This file covers 12 crystals that contain phosphorus. Their minimum direct gaps are results of calculations with PBE+D3 in GPAW, not measured values. All calculations start from structures previously relaxed with PBE+D3(BJ). The column of mean atomic mass is computed from composition, not from the calculations.

| crystal | structure | mean atomic mass (u) | minimum direct gap (eV) |
|---|---|---|---|
| Al6PN5 | P-6m2 | 22 | 1.5 |
| LuTlPI | R3m | 134 | 2.3 |
| InCuP2Se6 | P-31c | 71 | 0.2 |
| Zn2PI | R3m | 72 | 0.8 |
| SiP | Cmc2_1 | 30 | 1.2 |
| SnPbP2 | R3m | 97 | 0.7 |
| B6PN5 | P-6m2 | 14 | 0.5 |
| Ga6PN5 | P-6m2 | 43 | 0.3 |
| AlB3P4 | Imm2 | 23 | 0.9 |
| AlBPN | P-6m2 | 21 | 0.9 |
| GaBPN | P-6m2 | 31 | 0.9 |
| B2PN | Cmm2 | 17 | 1.1 |

Within the table, the minimum direct gap is largest for LuTlPI, at 2.3 eV, and smallest for InCuP2Se6, at 0.2 eV. Within the present data, the mean atomic mass gives little indication of the minimum direct gap. Along the series B6PN5 0.5 eV, Al6PN5 1.5 eV, Ga6PN5 0.3 eV, in which one element is replaced by the next one down its group, the minimum direct gap does not change monotonically.

The data set includes crystals that exist only on paper. Whether each of them can be made is not something these calculations reveal.